## A table of crystals of space group P312 that contain oxygen with their lattice parameter c, effective hole mass and elastic constant C13

The table below listed the lattice parameter c, effective hole mass and elastic constant C13 of 10 crystals of space group P312 that contain oxygen, all calculated with PBEsol in VASP.

```
crystal   c (Å)  hole mass (mₑ)  C13 (GPa)
BaTaSbO6  5.691             1.9      50.57
CaBiAsO6  5.018             3.7      52.59
SrMnSeO6  5.386             3.3      61.41
SrPtTeO6  5.373             2.7      63.09
SrMnWO6   5.346             1.7      66.49
SrMnSO6   5.323             2.5      66.53
GaBiSeO6  4.959             0.6      95.04
GaBiTeO6  4.990             0.6      95.61
GaBiSO6   4.898             0.6      97.24
GaWBiO6   4.939             0.6      98.48
```

When the crystals were compared by lattice parameter c and by elastic constant C13, a larger lattice parameter c was mostly matched by a lower elastic constant C13. This did not hold for SrPtTeO6 and CaBiAsO6. Although the lattice parameter c was larger for SrPtTeO6 (5.373 Å) than for CaBiAsO6 (5.018 Å), the elastic constant C13 of SrPtTeO6 (63.09 GPa) was higher than that of CaBiAsO6 (52.59 GPa).